For 9 crystals of the Cu3Au type, Sommerfeld coefficient, quasiparticle mass enhancement and maximum lasting d-shell moment were calculated with w2dynamics 1.1.5 on the bands of Quantum ESPRESSO 7.5 at the PBEsol+DMFT level, and the results are collected below. Before these calculations, all structures were relaxed with PBEsol. The DMFT results are for the paramagnetic state at 600 K.

```
crystal  Sommerfeld coefficient γ (mJ/(K²·mol of atoms))  mass enhancement  max. lasting moment of a d shell (μB)
Ni3Ge                                              1.946               1.6                                  0.084
MnIr3                                              6.120               2.4                                  1.706
VFe3                                               8.159               1.9                                  0.645
ZnNi3                                              8.738               2.0                                  0.225
TaFe3                                              9.098               2.1                                  0.738
NbFe3                                              9.177               2.1                                  0.766
TiFe3                                             12.467               2.2                                  0.890
Co3Pt                                             15.330               2.4                                  0.904
Fe3Sn                                             29.902               4.7                                  1.764
```

In general, the maximum lasting d-shell moment is larger where the quasiparticle mass enhancement is larger, with some exceptions. For ZnNi3 and VFe3, things go the other way: ZnNi3 leads in quasiparticle mass enhancement with 2.0 against 1.9, but its maximum lasting d-shell moment is smaller, at 0.225 μB compared with 0.645 μB. Among these crystals, Fe3Sn has the largest maximum lasting d-shell moment (1.764 μB) and Ni3Ge the smallest (0.084 μB).